This entry gives the calculated electron affinity, mean nearest-neighbour distance, ionisation energy and band gap for 16 films that contain selenium, obtained with PBEsol in GPAW.

| crystal | crystal structure | film | electron affinity (eV) | mean nearest-neighbour distance (Å) | ionisation energy (eV) | band gap (eV) |
|---|---|---|---|---|---|---|
| LiGaSe2(110) | I-42d | 4.2 Å | 3.514 | 2.477 | 6.14 | 2.621 |
| Ga2SeS2(010) | Cc | 13.1 Å | 4.611 | 2.313 | 6.04 | 1.429 |
| ZnCd3Se2S2(010) | Cm | 8.3 Å | 4.159 | 2.418 | 5.97 | 1.812 |
| Cd3SeS2(010) | Imm2 | 12.6 Å | 4.537 | 2.498 | 5.77 | 1.232 |
| ZnCd4Se3S2(100) | Imm2 | 6.2 Å | 4.094 | 2.447 | 5.75 | 1.657 |
| GeSe2(010) | Fdd2 | 9.8 Å | 4.671 | 2.389 | 5.73 | 1.056 |
| ZnCdSe2(010) | Cm | 10.3 Å | 4.165 | 2.460 | 5.72 | 1.558 |
| Cd2HgSeS2(11-20) | P3m1 | 4.2 Å | 4.031 | 2.472 | 5.72 | 1.692 |
| InAuSe2(11-20) | R3m | 8.6 Å | 4.433 | 2.522 | 5.45 | 1.021 |
| Cd2TeSe(010) | Pmn2_1 | 8.9 Å | 4.136 | 2.647 | 5.45 | 1.310 |
| ZnHgSe2(10-10) | P6_3mc | 3.6 Å | 4.419 | 2.425 | 5.40 | 0.976 |
| InCuSeS(010) | Cc | 8.0 Å | 4.387 | 2.329 | 5.11 | 0.719 |
| SnPbSeS(11-20) | R3m | 4.2 Å | 3.417 | 2.665 | 4.74 | 1.318 |
| Li2Se(111) | antifluorite | 13.7 Å | 1.440 | 2.564 | 4.54 | 3.098 |
| Pb3Te2Se(110) | I4/mmm | 6.3 Å | 3.479 | 2.921 | 4.39 | 0.907 |
| Pb3SeS2(110) | I4/mmm | 12.0 Å | 3.420 | 2.760 | 4.39 | 0.965 |

The electron affinity and the mean nearest-neighbour distance mostly run in opposite directions: a larger electron affinity usually comes with a smaller mean nearest-neighbour distance. One exception involves Cd3SeS2(010) and ZnCd3Se2S2(010). The electron affinity of Cd3SeS2(010) (4.537 eV) exceeds that of ZnCd3Se2S2(010) (4.159 eV), while its mean nearest-neighbour distance (2.498 Å) is larger than that of ZnCd3Se2S2(010) (2.418 Å).

A further exception involves InAuSe2(11-20) and ZnCd4Se3S2(100): InAuSe2(11-20) has the larger electron affinity (4.433 eV against 4.094 eV), yet its mean nearest-neighbour distance of 2.522 Å is larger than the 2.447 Å of ZnCd4Se3S2(100). At 2.921 Å, the mean nearest-neighbour distance of Pb3Te2Se(110) is the largest in the table. The smallest mean nearest-neighbour distance belongs to Ga2SeS2(010), with 2.313 Å.